For 10 point defects in crystals that contain aluminium, we calculated the distance to the site's neighbours and change in volume per atom with MACE-MPA-0, using MACE. The results are collected in the table that follows.

```
crystal      crystal structure                      defect  mean distance to neighbours (Å)  change in volume (%)
AlGa5N6                   P3m1                    6.67% Si                            1.795                 -1.09
Hf2Al4C5                  R-3m                     6.67% N                            2.346                 -0.55
Al2Ga2InAs5                R3m                    6.67% Ge                            2.503                  0.92
AlNi                 CsCl type  Cu-doped, cell of 32 atoms                            2.528                 -0.31
AlGaInP3                  P3m1  Sn-doped, cell of 24 atoms                            2.549                 -0.16
AlSb                  wurtzite                      25% Ge                            2.735                  1.12
Al5Mo                     R-3c  Si-doped, cell of 48 atoms                            2.764                 -0.26
TiAl4Cu                  I-4m2  Pt-doped, cell of 24 atoms                            2.781                  0.35
TiAl                   WC type  Zr-doped, cell of 36 atoms                            2.918                  1.13
AlGa                      R-3m                    12.5% Sn                            2.972                  3.38
```

Crystals with a larger distance to the site's neighbours tend to have a larger change in volume per atom as well. Compare Si-doped Al5Mo and Al2Ga2InAs5 with 6.67% Ge: the distance to the site's neighbours is larger for Si-doped Al5Mo (2.764 Å, against 2.503 Å), while the change in volume per atom is smaller (-0.26 %, against 0.92 %).